Films with (11-20) faces: mean nearest-neighbour distance and surface energy

For 10 films with (11-20) faces, the table gives mean nearest-neighbour distance and surface energy as calculated with Tersoff in LAMMPS.

| crystal | crystal structure | film | mean nearest-neighbour distance (Å) | surface energy (J/m²) |
|---|---|---|---|---|
| SiC(11-20) | R3m | 6.2 Å | 1.7413 | 2.3 |
| Si5C3(11-20) | P3m1 | 7.9 Å | 1.8648 | 1.5 |
| Si2C(11-20) | P3m1 | 9.6 Å | 1.9506 | 1.3 |
| SiC2(11-20) | P3m1 | 7.3 Å | 1.6761 | 1.2 |
| Si3C(11-20) | R3m | 5.1 Å | 1.9923 | 1.1 |
| Si9C(11-20) | R3m | 7.4 Å | 2.1602 | 1.0 |
| GaAs(11-20) | wurtzite | 10.0 Å | 2.4411 | 0.9 |
| Si7C(11-20) | P3m1 | 9.1 Å | 2.1569 | 0.8 |
| SiC7(11-20) | P3m1 | 6.6 Å | 1.5758 | 0.7 |
| ZnO(11-20) | wurtzite | 9.9 Å | 1.9356 | 0.6 |

Across the table, the surface energy and the mean nearest-neighbour distance vary without a clear connection.